**Survey of work function, density of states near the Fermi level and maximum atomic spin moment in films that contain manganese**

The table below lists the work function, density of states near the Fermi level and maximum atomic spin moment of 7 films that contain manganese, all calculated with PW91 in GPAW. Before these calculations, all structures had been relaxed with PBE.

| crystal | crystal structure | film | work function (eV) | DOS within 0.2 eV of the Fermi level (states/eV per atom) | max. spin moment of an atom (μB) |
|---|---|---|---|---|---|
| MnZnTe2(10-10) | – | 11 Å, Te at the surface | 4.853 | 0.41 | 4.0 |
| MnFe4(111) | – | 8 Å, Mn at the surface | 3.734 | 1.38 | 3.8 |
| Mn3Zn3Te4Se2(10-10) | – | 11 Å, Se at the surface | 5.008 | 0.34 | 4.1 |
| Mn2BiSb(11-20) | P-6m2 | 8.4 Å | 4.247 | 0.57 | 3.6 |
| Mn3Zn3Te4S2(10-10) | – | 11 Å, S at the surface | 5.234 | 0.48 | 3.9 |
| MnSi(001) | P2_13 | 4.5 Å | 4.429 | 0.64 | 2.8 |
| MnO(110) | rock salt | 9.4 Å | 3.519 | 0.58 | 4.3 |

The density of states near the Fermi level spans from 0.34 states/eV per atom for Mn3Zn3Te4Se2(10-10) up to 1.38 states/eV per atom for MnFe4(111). There is a general tendency for a higher density of states near the Fermi level to come with a smaller work function, with some exceptions. Compare MnFe4(111) with MnO(110): the density of states near the Fermi level is higher for MnFe4(111) (1.38 states/eV per atom against 0.58 states/eV per atom), while the work function is larger (3.734 eV against 3.519 eV). The mean density of states near the Fermi level is 0.41 states/eV per atom among the 3 crystals that contain tellurium and 0.79 states/eV per atom among the rest.